## Elastic constant C13 and band gap of crystals that contain zinc

Calculated values of elastic constant C13 and band gap are reported here for 11 crystals that contain zinc. They were obtained with Quantum ESPRESSO at the LDA level.

```
crystal             C13 (GPa)  band gap (eV)
Mg3ZnO4 (R-3m)           96.5          3.595
ZnAlGaSe4 (I-4)          37.5          1.855
MgZn2Se3 (P3m1)          41.6          1.460
ZnTe (wurtzite)          31.6          1.317
ZnO (wurtzite)          126.3          0.805
ZnO (P4_2/mnm)          134.9          0.796
ZnCd2HgS4 (P-4m2)        64.7          0.570
Zn2TeSe (P3m1)           36.5          0.411
ZnCd2HgTe4 (P-4m2)       42.4          0.248
ZnHg2Te3 (I-4m2)         43.5          0.000
ZnCd2Te2Se (P3m1)        36.5          0.000
```

We find no consistent trend linking the band gap to the elastic constant C13 among the entries listed. Averaged over the 3 crystals that contain oxygen, the elastic constant C13 is 119.2 GPa. For the other crystals the average is 41.8 GPa. The elastic constant C13 ranges from 31.6 GPa for ZnTe to 134.9 GPa for ZnO (P4_2/mnm). Band gaps calculated with LDA are usually smaller than measured values.